Table of mean nearest-neighbour distance and elastic constant C33, calculated with PBEsol in VASP, covering 10 crystals that contain nitrogen.

| crystal | mean nearest-neighbour distance (Å) | C33 (GPa) |
|---|---|---|
| ScAl5N6 (P3m1) | 1.908 | 314.2 |
| Sc3AlN4 (I4/mmm) | 2.147 | 431.1 |
| LiNO3 (R-3c) | 1.435 | 69.8 |
| AlGaIn2N4 (P3m1) | 1.993 | 314.7 |
| AlB2PN2 (I-4m2) | 1.766 | 397.1 |
| Ge3N4 (P6_3/m) | 1.836 | 410.1 |
| ZrMoN (P3m1) | 2.148 | 407.6 |
| Li2HfN2 (P-3m1) | 2.087 | 205.0 |
| RbN3 (P4/mmm) | 1.657 | 70.8 |
| TiTaN2 (P-3m1) | 2.164 | 713.6 |

In crystals whose mean nearest-neighbour distance is larger, the elastic constant C33 is mostly higher. The trend fails for Li2HfN2 and AlB2PN2. Although the mean nearest-neighbour distance of Li2HfN2 is larger (2.087 Å, against 1.766 Å), its elastic constant C33 is lower, at 205.0 GPa against 397.1 GPa. The highest elastic constant C33 in the table is that of TiTaN2 (713.6 GPa), the lowest that of LiNO3 (69.8 GPa). For ZrMoN and TiTaN2 the mean nearest-neighbour distance is almost equal (2.148 Å, 2.164 Å), while the elastic constant C33 is 407.6 GPa for the first and 713.6 GPa for the second.